For 9 films that contain strontium, the table gives surface energy and mean nearest-neighbour distance. The values come from PET-OMat-S+D3(BJ) calculations that I run in UPET.

| crystal | crystal structure | film | surface energy (J/m²) | mean nearest-neighbour distance (Å) |
|---|---|---|---|---|
| BaSrO2(11-20) | R-3m | 3.8 Å | 0.81 | 2.3564 |
| SrAgAs(11-20) | P6_3/mmc | 4.4 Å | 1.00 | 2.7733 |
| Sr2TiSnO6(100) | I4/m | 11.2 Å | 1.28 | 2.0593 |
| SrAlGaSe4(101) | P4/nbm | 9.6 Å | 0.72 | 2.4626 |
| SrSiN2(010) | P2_1/c | 10.9 Å | 1.84 | 1.9123 |
| Sr2HfO4(010) | Pbam | 15.5 Å | 1.42 | 2.1873 |
| Sr3P2(10-10) | P-3m1 | 17.6 Å | 1.17 | 2.9850 |
| SrZnO2(001) | Pnma | 5.6 Å | 1.06 | 2.0303 |
| K5Sr2As3(100) | I4/mmm | 8.1 Å | 0.49 | 3.2566 |

Of all the crystals here, SrSiN2(010) comes out with the highest surface energy (1.84 J/m²), while K5Sr2As3(100) has the lowest (0.49 J/m²). The surface energy and the mean nearest-neighbour distance mostly run against each other. A higher surface energy usually comes with a smaller mean nearest-neighbour distance. Compare Sr3P2(10-10) with BaSrO2(11-20). The surface energy is 1.17 J/m² for Sr3P2(10-10) and 0.81 J/m² for BaSrO2(11-20). The mean nearest-neighbour distance is 2.9850 Å and 2.3564 Å. So Sr3P2(10-10) has the higher surface energy and yet the larger mean nearest-neighbour distance.